Calculated gap between filled and empty levels, maximum shift of a host atom and maximum atomic spin moment for point defects in crystals that contain oxygen

Using Quantum ESPRESSO with LDA, gap between filled and empty levels, maximum shift of a host atom and maximum atomic spin moment were calculated for 11 point defects in crystals that contain oxygen. The table gives the results.

| crystal | crystal structure | defect | gap between filled and empty levels (eV) | max. shift of a host atom (Å) | max. spin moment of an atom (μB) |
|---|---|---|---|---|---|
| LiGaO2 | R-3m | Li vacancy, cell of 27 atoms | 0.000 | 0.069 | 0.095 |
| BaAu2O4 | I4_1/a | Ba vacancy, cell of 27 atoms | 0.000 | 0.144 | 0.116 |
| MgO2 | Pa-3 | Mg vacancy, cell of 23 atoms | 0.000 | 0.106 | 0.139 |
| Si2CO6 | C2 | H interstitial, cell of 37 atoms | 1.255 | 0.927 | 0.249 |
| CdSnO3 | R-3 | Sn vacancy, cell of 39 atoms | 0.000 | 0.315 | 0.411 |
| SnSiO4 | Cmmm | Si vacancy, cell of 23 atoms | 0.000 | 0.347 | 0.465 |
| CaZrO3 | P3m1 | Zr vacancy, +2% biaxial strain in the (0001) plane, cell of 29 atoms | 0.485 | 1.020 | 0.467 |
| MgGaInO4 | R3m | Ga vacancy, cell of 27 atoms | 0.000 | 0.420 | 0.494 |
| ZrO2 | P4_2/nmc | Zr vacancy, cell of 23 atoms | 0.000 | 0.224 | 0.550 |
| NaLiNb2O6 | R3 | Li-on-Nb antisite (site 1 of 2), cell of 40 atoms | 0.000 | 0.303 | 0.649 |
| Sr2TiMnO6 | I4/m | O vacancy (site 1 of 2), cell of 39 atoms | 0.000 | 0.155 | 2.643 |

Sorting by maximum shift of a host atom puts the crystals roughly, but not strictly, in order of rising gap between filled and empty levels. Not every pair fits. The Zr vacancy in CaZrO3 has 1.020 Å for the maximum shift of a host atom and the H interstitial in Si2CO6 has 0.927 Å, but the gap between filled and empty levels of the Zr vacancy in CaZrO3 (0.485 eV) is smaller than that of the H interstitial in Si2CO6 (1.255 eV). The maximum shift of a host atom ranges from 0.069 Å for the Li vacancy in LiGaO2 to 1.020 Å for the Zr vacancy in CaZrO3.